The table below lists band gap and volume per atom for 10 crystals of space group I4/m that contain oxygen, calculated with PBE in VASP 6.6.1.

```
crystal	band gap (eV)	volume per atom (Å³)
Sr2ZrHfO6	3.823	14.1
Sr2ScNbO6	3.008	13.4
Mg2ZrHfO6	2.032	12.5
La2SnPbO6	1.290	15.9
Ca2VBiO6	0.687	13.4
Na4IrO4	0.438	14.0
MoO2	0.000	14.5
Sn4O5	0.000	16.8
Ca2VAsO6	0.000	11.1
Ca2VSbO6	0.000	12.1
```

Averaged over the 3 crystals that contain calcium, band gap is 0.229 eV. Over the other crystals it is 1.513 eV. Volume per atom does not follow band gap in any clear way across this table. PBE usually gives band gaps that are smaller than those measured.